# Results for crystals of space group P2_1: density, mean nearest-neighbour distance and formation energy

For 11 crystals of space group P2_1 we calculated density, mean nearest-neighbour distance and formation energy with PBEsol, using GPAW, and collected the results in the table. The mean atomic mass is not a result of the calculations. It follows directly from the formula.

```
crystal   density (g/cm³)  mean nearest-neighbour distance (Å)  mean atomic mass (u)  formation energy (eV/atom)
Cs2HgCl4              4.1                                2.757                 86.89                       -1.51
LiAgSe                5.9                                2.636                 64.59                       -0.61
Al2CoNi               6.0                                2.383                 42.90                       -0.52
GaInSeS               5.5                                2.484                 73.89                       -0.52
CoPtSi2              10.3                                2.360                 77.55                       -0.50
Ru2SiGe               9.3                                2.416                 75.71                       -0.49
Pt2BiP3              10.8                                2.360                115.34                       -0.46
Fe2SiGe               7.6                                2.312                 53.10                       -0.38
CoPdSiGe              8.5                                2.402                 66.52                       -0.36
CoNiGe2               8.9                                2.390                 65.72                       -0.27
W2Mo2BP              12.1                                2.264                100.23                       -0.15
```

For the formation energy, the two ends of the table are Cs2HgCl4 at -1.51 eV/atom and W2Mo2BP at -0.15 eV/atom. There is a tendency for the density to be higher in crystals whose formation energy is higher. An exception appears with Fe2SiGe (formation energy -0.38 eV/atom, density 7.6 g/cm³) and CoPtSi2 (formation energy -0.50 eV/atom, density 10.3 g/cm³): the crystal with the higher formation energy, Fe2SiGe, has the lower density. The same happens for CoNiGe2 and Pt2BiP3. Although CoNiGe2 has the higher formation energy of the two (-0.27 eV/atom for CoNiGe2, -0.46 eV/atom for Pt2BiP3), its density is lower, with 8.9 g/cm³ against 10.8 g/cm³ for Pt2BiP3.